Calculated defect formation energy, maximum gap near the Fermi level and maximum atomic spin moment of point defects in crystals that contain aluminium

The following table gives the defect formation energy, maximum gap near the Fermi level and maximum atomic spin moment for 6 point defects in crystals that contain aluminium. Every entry is the result of a PBEsol calculation performed with Quantum ESPRESSO 7.5.

\begin{tabular}{lrrrrr}
\hline
crystal & crystal structure & defect & defect formation energy (eV) & max. gap near the Fermi level (eV) & max. spin moment of an atom (μB) \\
\hline
ScAlCdO4 & R3m & Cd vacancy, cell of 27 atoms & 4.739 & 2.404 & 0.36 \\
Al4GeO8 & C2/m & Al interstitial, cell of 27 atoms & 1.315 & 2.242 & 0.05 \\
AlF3 & Cmcm & F vacancy (site 1 of 4), cell of 23 atoms & 6.821 & 4.891 & 0.04 \\
Al2Ga2SiO8 & C2/m & Al vacancy, cell of 25 atoms & 12.667 & 3.392 & 0.52 \\
Al3InO6 & Cm & Al vacancy (site 1 of 3), cell of 29 atoms & 11.587 & 2.750 & 0.54 \\
BaLaAlO4 & I4mm & Al vacancy, cell of 34 atoms & 10.825 & 2.756 & 0.41 \\
\hline
\end{tabular}

Of the crystals in the table, the Al vacancy in Al2Ga2SiO8 has the highest defect formation energy, 12.667 eV, and the Al interstitial in Al4GeO8 the lowest, 1.315 eV. I find that maximum atomic spin moment and defect formation energy tend to rise together: where the maximum atomic spin moment is larger, the defect formation energy is usually higher as well. I note an exception in the Cd vacancy in ScAlCdO4 and the F vacancy in AlF3. Although the Cd vacancy in ScAlCdO4 has a larger maximum atomic spin moment (0.36 μB) than the F vacancy in AlF3 (0.04 μB), its defect formation energy of 4.739 eV is lower than the 6.821 eV found for the F vacancy in AlF3. All defect energies refer to neutral defects, with atoms exchanged with the pure elements.